Listed below are substitution energy and change in volume per atom of 6 hydrogen-doped crystals. All values were calculated with PET-MAD-S 1.6 using UPET 0.3.1.

```
crystal  crystal structure                     defect  substitution energy (eV)  change in volume (%)
Si7C                   R3m  H-doped, cell of 32 atoms                      -0.6                 4.838
WN                 WC type  H-doped, cell of 36 atoms                       1.1                 0.063
NbN              NiAs type  H-doped, cell of 36 atoms                       2.2                -0.399
TiN              rock salt  H-doped, cell of 32 atoms                       2.6                -0.376
ZrHf2N2                R3m  H-doped, cell of 35 atoms                       3.7                -0.009
Ti2N              I4_1/amd  H-doped, cell of 30 atoms                       4.2                -0.417
```

The change in volume per atom is largest for H-doped Si7C and smallest for H-doped Ti2N. Where the change in volume per atom is larger, the substitution energy is mostly lower. An exception is H-doped ZrHf2N2. Its change in volume per atom, -0.009 %, is larger than that of H-doped NbN, -0.399 %, but its substitution energy, 3.7 eV, is higher than the 2.2 eV of H-doped NbN. Defect energies are for neutral defects, with atoms exchanged with the pure elements.